### Crystals of space group R3m that contain tellurium: band gap and maximum zone-centre phonon frequency without LO shift

The band gap and maximum zone-centre phonon frequency without LO shift in this table were calculated for 13 crystals of space group R3m that contain tellurium with rev-vdW-DF2. The calculations were run in CP2K 2026.2. Whether each of these crystals can actually be made is not decided by such calculations, and some exist only on paper.

```
crystal	band gap (eV)	max. phonon at Γ, no LO shift (cm⁻¹)
Al2TeSe	1.022	438.11
LiGaTe2	0.000	391.21
ScGeBiTe4	0.718	218.11
GeBiSbTe4	0.408	161.11
LiInTe2	0.000	371.30
Zn2Cd2Te3Se	0.310	220.11
ScSbTeSe2	0.517	247.07
LiAlTe2	0.265	403.93
GaGe2SbTe5	0.000	186.57
Hg2TeS	0.000	226.55
HgZnTe2	0.000	164.13
In2TeSe	0.000	204.02
GeSnTeSe	0.403	168.45
```

In this table, the maximum zone-centre phonon frequency without LO shift and the band gap show no clear relation to each other.